A look at defect formation energy, maximum shift of a host atom and maximum gap near the Fermi level in potassium vacancies

What follows are the calculated defect formation energy, maximum shift of a host atom and maximum gap near the Fermi level of 14 potassium vacancies. The method was PBEsol, and the program was Quantum ESPRESSO.

| crystal | crystal structure | defect | defect formation energy (eV) | max. shift of a host atom (Å) | max. gap near the Fermi level (eV) |
|---|---|---|---|---|---|
| K2Ag2TeSe | P4mm | K vacancy (next to 4 Ag, 4 Se and 1 Te), cell of 23 atoms | 1.994 | 0.179 | 0.63 |
| KPd2O3 | R-3m | K vacancy, cell of 23 atoms | 2.683 | 0.063 | 0.65 |
| KBr | CsCl type | K vacancy, cell of 31 atoms | 4.041 | 0.221 | 4.06 |
| KI | rock salt | K vacancy, cell of 31 atoms | 4.293 | 0.066 | 3.94 |
| K2TaNbO6 | P4/mmm | K vacancy, cell of 29 atoms | 4.470 | 0.086 | 1.64 |
| KTaO3 | cubic perovskite | K vacancy, cell of 34 atoms | 4.484 | 0.030 | 2.21 |
| K3Ta2NbO9 | P4/mmm | K vacancy (site 2 of 2), cell of 29 atoms | 4.489 | 0.036 | 1.52 |
| K2PdCl4 | P4/mmm | K vacancy, cell of 27 atoms | 4.526 | 0.153 | 1.53 |
| KNbO3 | Amm2 | K vacancy, cell of 29 atoms | 4.578 | 0.038 | 2.01 |
| CsKF2 | P4/mmm | K vacancy, cell of 31 atoms | 4.801 | 0.331 | 5.38 |
| K4NaCl5 | C2/m | K vacancy (site 2 of 2), cell of 29 atoms | 5.250 | 0.185 | 5.11 |
| K4PtGeF12 | P-3m1 | K vacancy (site 2 of 2), cell of 35 atoms | 5.517 | 0.212 | 2.62 |
| KHF2 | I4/mcm | K vacancy, cell of 31 atoms | 6.828 | 0.247 | 7.28 |
| K2GeF6 | P-3m1 | K vacancy, cell of 26 atoms | 7.059 | 0.195 | 6.18 |

Look down the table, and a pattern appears. A larger maximum shift of a host atom generally goes with a larger maximum gap near the Fermi level. The K vacancy in K2Ag2TeSe and the K vacancy in KTaO3 go against this tendency. The K vacancy in K2Ag2TeSe has the larger maximum shift of a host atom, 0.179 Å against 0.030 Å. Yet its maximum gap near the Fermi level is smaller, 0.63 eV against 2.21 eV.